The table below gives the volume per atom, formation energy and density of 10 crystals of four elements. All values come from PBEsol calculations carried out in Quantum ESPRESSO.

```
crystal     structure  volume per atom (Å³)  formation energy (eV/atom)  density (g/cm³)
PdIr2RuGe4         Pm                  15.2                     -0.3736             12.1
Ti4Al2CO        P-3m1                  13.2                     -1.1643              4.3
Cd5HgTe3S3       P3m1                  29.5                     -0.3763              5.8
TiTaCo2Si2     Pmn2_1                  12.8                     -0.8239              8.7
TaSiSnC        Pmn2_1                  15.3                      0.2535              9.2
ScV2GaO8          P-1                  10.1                     -2.5415              4.7
Sc2GaInS6          R3                  20.3                     -1.2243              3.8
HfTiWN3          Imm2                  10.2                     -1.3435             12.2
Hf2InCuO6          R3                  12.3                     -2.5017              8.5
AlSbP2I2         P2/m                  26.0                     -0.0940              5.0
```

Among these crystals, TaSiSnC has the highest formation energy, 0.2535 eV/atom, and ScV2GaO8 the lowest, -2.5415 eV/atom. On the whole, the formation energy grows with the volume per atom, although the trend admits exceptions. Compare Cd5HgTe3S3 with TaSiSnC. The volume per atom of Cd5HgTe3S3 is larger (29.5 Å³ against 15.3 Å³), while its formation energy is lower (-0.3763 eV/atom against 0.2535 eV/atom). The tendency fails again for Sc2GaInS6 and PdIr2RuGe4. Sc2GaInS6 has the larger volume per atom, 20.3 Å³ against 15.2 Å³, while its formation energy of -1.2243 eV/atom remains lower than the -0.3736 eV/atom we find for PdIr2RuGe4. The mean formation energy is -2.0692 eV/atom among the 3 crystals that contain oxygen and -0.5689 eV/atom among the others.